For 20 point defects in crystals that contain tantalum I have computed the distance to the site's neighbours and change in volume per atom with PET-OMat-S, using UPET. The results are collected in the table below.

```
crystal     crystal structure                      defect  mean distance to neighbours (Å)  change in volume (%)
TaNbO5                   Pmm2  Ti-doped, cell of 28 atoms                            1.970                 -0.61
TaAgS3                   Cmcm                     8.33% P                            2.472                 -0.08
Ta2W2Si7Ge                 Cm  As-doped, cell of 48 atoms                            2.700                 -0.01
Ta2Ni                  I4/mcm  Fe-doped, cell of 24 atoms                            2.584                  0.00
Ba3SrTa2O9             P6_3/m   N-doped, cell of 30 atoms                            2.145                  0.05
TaAlRu2                P4/mmm                      25% Ge                            2.659                  0.25
Ta3NbC2                  P2/m                     6.25% B                            2.236                  0.27
Ta2W3Mo2                 Fmm2                    8.33% Nb                            2.773                  0.40
MgTaZnRe                F-43m   V-doped, cell of 32 atoms                            2.799                  0.42
TaNbP2                   Imm2                    8.33% Si                            2.575                  0.49
TaMnSi                  P-62m  Ge-doped, cell of 27 atoms                            2.494                  0.70
TaHg3              Cu3Au type                    4.17% Pb                            3.103                  0.82
TaNbAl6                P4/mmm  Zr-doped, cell of 32 atoms                            2.868                  1.08
HfTaSi                   Amm2                     12.5% Y                            2.977                  1.57
Ta5NbN6                    Pm  Sb-doped, cell of 24 atoms                            2.229                  1.76
Ta2Nb3C5                 R-3m  Bi-doped, cell of 40 atoms                            2.389                  2.57
TiTaW2                   P2/m                    12.5% Bi                            3.065                  3.29
TaNbN                    P31m  Cl-doped, cell of 27 atoms                            2.362                  3.46
TaWMoN3                  P3m1  Cl-doped, cell of 24 atoms                            2.479                  5.91
TiTa2Nb3N6               P3m1                    16.7% Cl                            2.690                 18.95
```

The largest distance to the site's neighbours in the table belongs to TaHg3 with 4.17% Pb and the smallest to Ti-doped TaNbO5. I have looked for a pattern linking change in volume per atom and distance to the site's neighbours in these data and found none that is clear. If I take only the 8 crystals that contain niobium, the mean distance to the site's neighbours comes to 2.415 Å. The remaining crystals give a mean of 2.688 Å.